## Films with (11-20) faces that contain phosphorus: mean nearest-neighbour distance and band gap

Calculations with PBEsol in CP2K provided the mean nearest-neighbour distance and band gap of the 6 films with (11-20) faces that contain phosphorus in the table.

```
crystal,crystal structure,film,mean nearest-neighbour distance (Å),band gap (eV)
Al2GaIn2P5(11-20),R3m,4.0 Å,2.349,1.963
Al2GaAs2P(11-20),P3m1,4.0 Å,2.369,1.828
MoP(11-20),WC type,9.6 Å,2.420,0.000
GaInAsP(11-20),–,"8 Å, As at the surface",2.431,1.378
CaCuP(11-20),P6_3/mmc,6.0 Å,2.442,0.490
AlInSbP(11-20),P3m1,6.4 Å,2.512,0.252
```

A larger band gap is mostly accompanied by a smaller mean nearest-neighbour distance in this table. Although the band gap of CaCuP(11-20) (0.490 eV) is larger than that of MoP(11-20) (0.000 eV), the mean nearest-neighbour distance of CaCuP(11-20) (2.442 Å) is larger than that of MoP(11-20) (2.420 Å). The band gap ranges from 0.000 eV for MoP(11-20) to 1.963 eV for Al2GaIn2P5(11-20). Averaged over the 3 crystals that contain gallium, the band gap is 1.723 eV, while the other crystals give a mean of 0.247 eV.